Calculated band gaps of crystals that contain tellurium

Listed here are 8 crystals that contain tellurium with their band gaps. The values were calculated with PBE, using Quantum ESPRESSO 7.5. All structures used here had first been relaxed with rVV10. The mean atomic mass requires no calculation beyond the formula itself.

| crystal | structure | band gap (eV) | mean atomic mass (u) |
|---|---|---|---|
| PbAs2Te2S2 | R-3m | 0.382 | 97 |
| Ge2Sb2Te5 | P-3m1 | 0.339 | 114 |
| NbMoTe4 | P-6m2 | 0.000 | 117 |
| PdTe2 | Pa-3 | 0.000 | 121 |
| PdTe2 | Pbca | 0.000 | 121 |
| WMoTe4 | P-6m2 | 0.720 | 132 |
| ReMoTe4 | P-6m2 | 0.000 | 132 |
| PbBi2Te2S2 | R-3m | 0.346 | 135 |

Sorting the crystals by mean atomic mass leaves the band gap without any clear pattern.